For 12 crystals that contain silver, the Fermi velocity and density of states near the Fermi level were calculated with r2SCAN using GPAW. The results are tabulated below. The crystal structures had been relaxed with PBEsol before these calculations. The mean atomic mass in the table was not calculated in these runs. It follows from the formula.

```
crystal             mean atomic mass (u)  mean Fermi velocity (×10⁵ m/s)  DOS within 0.2 eV of the Fermi level (states/eV per atom)
CuAgAuBi (P3m1)                    144.3                            8.08                                                      0.395
AgSbTe2 (R-3m)                     121.2                            6.78                                                      0.235
InAg (Cmmm)                        111.3                           12.81                                                      0.262
Ag3Sn (Cu3Au type)                 110.6                           11.88                                                      0.301
InAg3 (Cu3Au type)                 109.6                           13.20                                                      0.273
AgPd2Ru (Heusler)                  105.4                            3.01                                                      0.730
ZrAg (P4/nmm)                       99.5                            5.00                                                      0.526
MgAgPdSn (F-43m)                    89.3                           11.66                                                      0.240
Ag2SeS (R-3m)                       81.7                            7.19                                                      0.495
TiAg (P4/nmm)                       77.9                            4.26                                                      0.528
Co3Ag (P-6m2)                       71.2                            3.26                                                      0.792
CrFeCoAg (F-43m)                    68.7                            2.40                                                      0.814
```

The table showed a tendency for the density of states near the Fermi level to be lower in crystals whose Fermi velocity was higher. Ag3Sn and AgSbTe2 were one exception. Although Ag3Sn had the higher Fermi velocity (11.88 ×10⁵ m/s, against 6.78 ×10⁵ m/s for AgSbTe2), its density of states near the Fermi level of 0.301 states/eV per atom was higher than the 0.235 states/eV per atom of AgSbTe2. The density of states near the Fermi level was highest for CrFeCoAg (0.814 states/eV per atom) and lowest for AgSbTe2 (0.235 states/eV per atom).